The volume per atom and density of crystals of space group P4/mmm

In this example, SevenNet 0.13.0 and SevenNet-l3i5+D3(BJ) were used to calculate the volume per atom and density for 11 crystals of space group P4/mmm, and the results are collected in the table below. Keep in mind that the mean atomic mass needs no calculation of this kind, since the formula already fixes it.

| crystal | volume per atom (Å³) | density (g/cm³) | mean atomic mass (u) |
|---|---|---|---|
| SrHf2PbO6 | 14.05 | 8.8 | 75 |
| HfTiPb2O6 | 13.27 | 9.2 | 74 |
| TaAlPb2O6 | 12.36 | 9.7 | 72 |
| NaSr2Ta3O10 | 14.68 | 6.4 | 56 |
| Sr2ScTaO6 | 13.42 | 6.2 | 50 |
| SrCaSn2O6 | 13.42 | 5.7 | 46 |
| Sr2TiMnO6 | 11.64 | 5.3 | 37 |
| SrMgO2 | 13.88 | 4.3 | 36 |
| Ca2TiSnO6 | 12.36 | 4.6 | 34 |
| MgZnO2 | 9.67 | 5.2 | 30 |
| RbLiMgF4 | 15.15 | 3.0 | 28 |

Within this table, knowing the mean atomic mass of a crystal does not help to predict its volume per atom in any clear way.